Calculations with r2SCAN in VASP 6.6.1 provide the density of states near the Fermi level and maximum atomic spin moment of the 8 point defects in crystals that contain nickel compiled below. Before these calculations, all structures were relaxed with PBEsol.

| crystal | crystal structure | defect | DOS within 0.4 eV of the Fermi level (states/eV per atom) | max. spin moment of an atom (μB) |
|---|---|---|---|---|
| Fe3Ni13 | P-6m2 | Pd-doped, cell of 48 atoms | 0.8 | 3.113 |
| MnNiP | P-62m | 16.7% Cu | 0.6 | 2.981 |
| CoNi | WC type | Ir-doped, cell of 36 atoms | 1.0 | 1.891 |
| Ga2NiS4 | – | S vacancy (3-fold site), sheet, cell of 27 atoms | 0.2 | 1.240 |
| Al4CoNiRh2 | P4/mmm | Al-on-Co antisite, cell of 32 atoms | 0.4 | 0.996 |
| NiPt | P4/mmm | Pd-doped, cell of 32 atoms | 1.0 | 0.918 |
| Al3CoNiIr | P4mm | 16.7% Ge | 0.3 | 0.877 |
| YNi5 | P6/mmm | Sr-doped, cell of 36 atoms | 0.9 | 0.468 |

Sorting the crystals by maximum atomic spin moment does not produce any clear ordering in density of states near the Fermi level. Pd-doped Fe3Ni13 has the largest maximum atomic spin moment in the table (3.113 μB), and Sr-doped YNi5 the smallest maximum atomic spin moment (0.468 μB).